**Films that contain arsenic, calculated electron affinity, surface energy, mean nearest-neighbour distance and band gap**

Each row gives the electron affinity, surface energy, mean nearest-neighbour distance and band gap of one of 6 films that contain arsenic, as calculated with PBEsol in the unnamed plane-wave code.

```
crystal,crystal structure,film,electron affinity (eV),surface energy (J/m²),mean nearest-neighbour distance (Å),band gap (eV)
RuAs2(010),Pnnm,12.3 Å,4.791,1.59,2.4029,0.273
BaCd2As2(10-11),P-3m1,10.4 Å,4.058,0.72,2.7657,0.331
Ga4InAs5(11-20),R3m,8.1 Å,4.006,0.61,2.4540,0.959
AlGaInAs3(10-10),P6_3mc,10.6 Å,4.088,0.54,2.4692,0.785
In3AsP2(11-20),P3m1,4.2 Å,3.642,0.52,2.5063,1.655
RbCd4As3(11-20),R-3m,4.5 Å,3.048,0.41,2.7059,1.035
```

The tendency is clear but not strict: a larger electron affinity usually means a smaller band gap. AlGaInAs3(10-10) and BaCd2As2(10-11) do not fit. The electron affinity is larger for AlGaInAs3(10-10) (4.088 eV against 4.058 eV), while the band gap of AlGaInAs3(10-10) is larger (0.785 eV against 0.331 eV).

Electron affinity ranges from 3.048 eV for RbCd4As3(11-20) to 4.791 eV for RuAs2(010). BaCd2As2(10-11) (electron affinity 4.058 eV) and Ga4InAs5(11-20) (electron affinity 4.006 eV) are close in electron affinity but differ clearly in band gap, 0.331 eV against 0.959 eV.